### Calculated values: density of states near the Fermi level, substitution energy and change in volume per atom of point defects in crystals that contain tantalum

Calculations with rev-vdW-DF2, performed in VASP 6.6.1, provide the density of states near the Fermi level, substitution energy and change in volume per atom of the 15 point defects in crystals that contain tantalum shown below.

```
crystal,crystal structure,defect,DOS within 0.4 eV of the Fermi level (states/eV per atom),substitution energy (eV),change in volume (%)
TaWSeS3,P3m1,"As-doped, cell of 24 atoms",0.563,1.589,-0.14
HfTaSe4,P-3m1,"S-doped, cell of 24 atoms",0.353,-0.639,-0.64
HfTaTe4,P2/m,"Bi-doped, cell of 24 atoms",0.502,1.282,-0.15
TaMoTe2Se2,P3m1,"Br-doped, cell of 24 atoms",0.295,-1.345,-0.91
TaWTe3Se,P3m1,"In-doped, cell of 24 atoms",0.674,2.222,3.60
TaReMo2S8,Pmm2,"Br-doped, cell of 24 atoms",0.313,0.186,1.97
TaWS4,P-3m1,"N-doped, cell of 36 atoms",0.332,1.284,-0.41
ZrTaTe4,P-3m1,"Nb-doped, cell of 24 atoms",0.505,-0.359,-0.28
TaPtSe4,P-3m1,"In-doped, cell of 24 atoms",0.483,0.524,1.60
TaWTe4,P-6m2,"V-doped, cell of 24 atoms",0.404,0.008,-0.51
TaMoSe4,P-6m2,"S-doped, cell of 24 atoms",0.365,-0.433,-0.79
TaWMo2Se8,P-6m2,"Bi-doped, cell of 36 atoms",0.315,4.184,3.06
Ta2Se,P4/nmm,"Zr-doped, cell of 24 atoms",0.581,0.082,0.65
Ta2CuS4,P3m1,"Br-doped, cell of 28 atoms",0.330,1.082,0.91
TaMo3Se8,P-6m2,"Te-doped, cell of 36 atoms",0.236,0.668,1.00
```

Among these crystals, In-doped TaWTe3Se shows the highest density of states near the Fermi level (0.674 states/eV per atom), while Te-doped TaMo3Se8 shows the lowest (0.236 states/eV per atom). Knowing the density of states near the Fermi level of a crystal in this table gives little indication of its substitution energy. For the 5 crystals that contain molybdenum, the mean density of states near the Fermi level comes to 0.305 states/eV per atom, whereas the other crystals average 0.473 states/eV per atom. A similar density of states near the Fermi level, 0.313 states/eV per atom for Br-doped TaReMo2S8 and 0.315 states/eV per atom for Bi-doped TaWMo2Se8, does not imply a similar substitution energy here, since the values are 0.186 eV and 4.184 eV.

Only neutral defects are treated, and the energies assume exchange of atoms with the pure elements.